For 16 crystals of space group P-4m2 that contain nitrogen, the formation energy and mean nearest-neighbour distance given below were calculated at the PBEsol level using VASP.

```
crystal      formation energy (eV/atom)  mean nearest-neighbour distance (Å)
Ba3Zr3In2N2                      -0.408                                 2.58
GaIn3As2N2                        0.047                                 2.27
LiAuPbN2                          0.690                                 2.28
CsKSnN2                           0.702                                 2.58
In2AsN                            0.089                                 2.32
ScAlGa2N4                        -1.059                                 1.95
TiTlCuN2                         -0.357                                 2.17
ScAl5N6                          -1.491                                 1.92
Sn2NCl                           -0.112                                 2.36
AlIn5N6                          -0.233                                 2.10
Ga2AsN                           -0.147                                 2.13
AlGa3As2N2                       -0.410                                 2.14
YAlN2                            -1.316                                 2.03
KNaZrN2                          -0.476                                 2.33
Al2Ga2Sb3N                        0.109                                 2.45
AlInB2N4                         -0.596                                 1.73
```

The table shows a tendency for formation energy and mean nearest-neighbour distance to increase together: where the formation energy is higher, the mean nearest-neighbour distance is mostly larger. The tendency does not hold for LiAuPbN2 and Ba3Zr3In2N2. Although LiAuPbN2 has a higher formation energy (0.690 eV/atom, against -0.408 eV/atom for Ba3Zr3In2N2), its mean nearest-neighbour distance of 2.28 Å is smaller than the 2.58 Å of Ba3Zr3In2N2.